We report the calculated formation energy, volume per atom, minimum optical phonon frequency and density of 10 crystals of space group Cm. All values come from SevenNet-0+D3(BJ) runs in SevenNet.

\begin{tabular}{lrrrr}
\hline
crystal & formation energy (eV/atom) & volume per atom (Å³) & min. optical phonon at Γ (cm⁻¹) & density (g/cm³) \\
\hline
Y2SiGeO7 & -3.01 & 13.76 & 86 & 4.284 \\
La2SiGeO7 & -2.98 & 15.30 & 55 & 4.839 \\
Sc2SiGeO7 & -2.95 & 12.11 & 88 & 3.774 \\
ScGa2InO6 & -2.22 & 12.18 & 72 & 5.389 \\
ZnSn7O8 & -1.36 & 16.85 & 53 & 6.309 \\
Zn3CdO4 & -1.35 & 13.19 & 63 & 5.862 \\
Al2GaB3N6 & -0.96 & 8.21 & 155 & 4.046 \\
W2MoSe3S3 & -0.85 & 18.67 & 61 & 7.875 \\
Sc2Sb2Te3Se3 & -0.81 & 27.47 & 42 & 5.761 \\
GaIn3Se4 & -0.51 & 28.55 & 32 & 5.307 \\
\hline
\end{tabular}

The highest minimum optical phonon frequency belongs to Al2GaB3N6 (155 cm⁻¹), the lowest to GaIn3Se4 (32 cm⁻¹). Crystals with a larger volume per atom tend to have a lower minimum optical phonon frequency. Y2SiGeO7 departs from this trend: its volume per atom of 13.76 Å³ exceeds the 12.18 Å³ of ScGa2InO6, yet its minimum optical phonon frequency of 86 cm⁻¹ is higher than the 72 cm⁻¹ of ScGa2InO6. Going down the group for the varied element, the minimum optical phonon frequency decreases at every step (Sc2SiGeO7 88 cm⁻¹, Y2SiGeO7 86 cm⁻¹, La2SiGeO7 55 cm⁻¹).